Crystals that contain lead compared by band gaps

This table summarises the band gaps of 10 crystals that contain lead. The values are not measured but were calculated with PBE0@PBE in GPAW. The crystal structures had been relaxed beforehand with PBEsol. Unlike the other quantities, the mean atomic mass is not calculated but derived from the chemical formula.

| crystal | band gap (eV) | mean atomic mass (u) |
|---|---|---|
| Pb2TeS (C2/m) | 1.4 | 143.5 |
| PbCN2 (R-3m) | 2.4 | 61.8 |
| CdGePbS4 (I-4) | 3.5 | 74.4 |
| HfZn2PbO6 (R3) | 4.0 | 61.2 |
| WPbO4 (Pnna) | 4.1 | 75.8 |
| Li2Ta2PbO7 (I4/mmm) | 4.5 | 57.9 |
| ZrSnPb2O6 (R3m) | 5.1 | 72.0 |
| Ga2PbO4 (Cc) | 5.5 | 58.7 |
| AlGa3Pb2O8 (P1) | 5.6 | 55.6 |
| AlGaPbO4 (Cc) | 5.7 | 52.6 |

- A larger band gap is, for the most part, accompanied by a lower mean atomic mass.
- One departure concerns WPbO4 and PbCN2. With a band gap of 4.1 eV, WPbO4 exceeds PbCN2 (2.4 eV), while its mean atomic mass, at 75.8 u, is higher than that of PbCN2, at 61.8 u.
- The mean band gap is 4.9 eV among the 7 crystals that contain oxygen and 2.4 eV among those that do not.
- AlGaPbO4 stands at the upper end of the range, with a band gap of 5.7 eV, and Pb2TeS at the lower end, with 1.4 eV.